### Crystals that contain titanium: effective electron mass, band gap and volume per atom

For 6 crystals that contain titanium we calculated the effective electron mass, band gap and volume per atom with RPBE, using SIESTA 5.4.2, and collected the results in the table below. The mean atomic mass in the table is not a result of the calculations. It follows directly from the formula.

| crystal | structure | electron mass (mₑ) | band gap (eV) | volume per atom (Å³) | mean atomic mass (u) |
|---|---|---|---|---|---|
| Hf3TiO8 | Cmmm | 1.5 | 1.639 | 10.85 | 59.28 |
| Sr3ZrTi2O9 | Cmmm | 0.7 | 2.050 | 13.32 | 39.59 |
| CaTi2PbO6 | P4/mmm | 0.7 | 1.830 | 12.41 | 43.90 |
| BaSrTi2O6 | P4/mmm | 0.6 | 1.717 | 12.91 | 41.67 |
| TiSi2SnO8 | Pmmm | 0.6 | 1.153 | 10.21 | 29.23 |
| ZrTiSn2O6 | Amm2 | 0.3 | 1.721 | 15.37 | 47.25 |

The band gap ranges from 1.153 eV for TiSi2SnO8 to 2.050 eV for Sr3ZrTi2O9. Across the table, a larger band gap tends to go with a larger volume per atom. Sr3ZrTi2O9 and ZrTiSn2O6 go against this tendency. Sr3ZrTi2O9 has the larger band gap of the two (2.050 eV against 1.721 eV), yet its volume per atom (13.32 Å³) is smaller than that of ZrTiSn2O6 (15.37 Å³).

With RPBE, calculated band gaps tend to come out smaller than measured values. Expect volumes from RPBE to be slightly above measured ones, and densities slightly below.